### Calculated elastic constant C12 and mean nearest-neighbour distance for crystals that contain zirconium

All 7 crystals that contain zirconium in the table were run through MACE with MACE-MPA-0 to obtain their elastic constant C12 and mean nearest-neighbour distance.

| crystal | C12 (GPa) | mean nearest-neighbour distance (Å) |
|---|---|---|
| Zr3RuN4 (I4/mmm) | 150.4 | 2.23 |
| ZrMoN (P3m1) | 115.0 | 2.16 |
| Zr8Al2C3N3 (P-3m1) | 99.8 | 2.38 |
| Ba2ZrTiO6 (P4/mmm) | 93.5 | 2.21 |
| BaZrO3 (cubic perovskite) | 81.9 | 2.30 |
| ZrSiSe (P4/nmm) | 71.3 | 2.71 |
| CaZrNi6Si4 (P6/mmm) | 70.8 | 2.44 |

There is a general tendency for a higher elastic constant C12 to come with a smaller mean nearest-neighbour distance. Compared with ZrMoN, Zr3RuN4 has a higher elastic constant C12, 150.4 GPa against 115.0 GPa, and nevertheless a larger mean nearest-neighbour distance, 2.23 Å against 2.16 Å. Looking down the mean nearest-neighbour distance column, the values run from 2.16 Å for ZrMoN to 2.71 Å for ZrSiSe.